Transverse speed of sound, mean nearest-neighbour distance and Young's modulus of crystals that contain zinc

Stillinger-Weber calculations in LAMMPS gave the transverse speed of sound, mean nearest-neighbour distance and Young's modulus listed here for 17 crystals that contain zinc.

\begin{tabular}{lrrrr}
\hline
crystal & structure & transverse speed of sound (km/s) & mean nearest-neighbour distance (Å) & Young's modulus (GPa) \\
\hline
ZnCdHgTe3 & Cc & 1.643 & 2.6989 & 47.33 \\
ZnCd2HgSe2S2 & Aem2 & 2.311 & 2.4826 & 81.30 \\
Zn4CdTe2Se2S & Cm & 2.454 & 2.4766 & 84.35 \\
Zn3TeSe2 & I-4m2 & 2.401 & 2.5007 & 81.80 \\
Zn3CdSe4 & P-4m2 & 2.304 & 2.4821 & 74.66 \\
Zn5HgTeS5 & P3m1 & 1.615 & 2.3915 & 38.24 \\
ZnCd4Te3Se2 & Imm2 & 2.000 & 2.6732 & 59.97 \\
ZnCdHg4Te6 & Cm & 1.487 & 2.7340 & 43.50 \\
Zn8Cd2TeSe4S5 & Pm & 2.623 & 2.4091 & 88.39 \\
Zn6Cd6TeSe2S9 & P31m & 2.774 & 2.4147 & 95.73 \\
ZnCd3Te2SeS & Pmm2 & 2.183 & 2.5659 & 68.46 \\
Zn3Se2S & I-4m2 & 2.572 & 2.4096 & 84.91 \\
ZnCdHgTe3 & P3m1 & 1.659 & 2.7147 & 48.30 \\
ZnCd2Te2Se & I-4m2 & 1.977 & 2.6465 & 58.69 \\
Zn4HgTe5 & I-4 & 1.744 & 2.6570 & 50.48 \\
ZnCd3Te2Se2 & Cmm2 & 2.086 & 2.5962 & 64.82 \\
Zn2Cd2Te2SeS & Amm2 & 2.218 & 2.5240 & 70.61 \\
\hline
\end{tabular}

A higher transverse speed of sound tends to go with a smaller mean nearest-neighbour distance. Zn2Cd2Te2SeS and Zn5HgTeS5 are an exception. With 2.218 km/s against 1.615 km/s, Zn2Cd2Te2SeS has the higher transverse speed of sound, yet its mean nearest-neighbour distance of 2.5240 Å is larger than the 2.3915 Å of Zn5HgTeS5. The largest mean nearest-neighbour distance belongs to ZnCdHg4Te6 at 2.7340 Å, the smallest mean nearest-neighbour distance to Zn5HgTeS5 at 2.3915 Å.